### Calculated minimum direct gap and effective electron mass of crystals of four elements

Using PBEsol as implemented in VASP, the minimum direct gap and effective electron mass were calculated for 13 crystals of four elements. The results are shown below.

| crystal | structure | minimum direct gap (eV) | electron mass (mₑ) |
|---|---|---|---|
| Sr2ZnTeO6 | C2/m | 1.68 | 0.38 |
| Hf2GeSnO8 | Cm | 2.80 | 0.46 |
| AgGeBO4 | I-4 | 2.06 | 0.38 |
| GaCd2CuS4 | I-42m | 0.60 | 0.10 |
| Sr2ZrSnO6 | Fm-3m | 4.13 | 0.37 |
| Ca2ScSbO6 | P4/mmm | 1.57 | 0.36 |
| TiCdCu2Te4 | I-42m | 0.43 | 0.73 |
| MgAg2SiS4 | I-4 | 1.90 | 0.22 |
| CsLaSi2O6 | P4/mmm | 1.54 | 0.26 |
| CsLiNb2O6 | R32 | 1.49 | 0.39 |
| Zn4PbTe4Se | R3m | 0.62 | 0.63 |
| Sr3Hf2SnO9 | P4/mmm | 3.37 | 0.42 |
| Be4PbSe4S | Imm2 | 0.93 | 1.08 |

If we sort the crystals by effective electron mass, the minimum direct gap goes up and down without a clear pattern.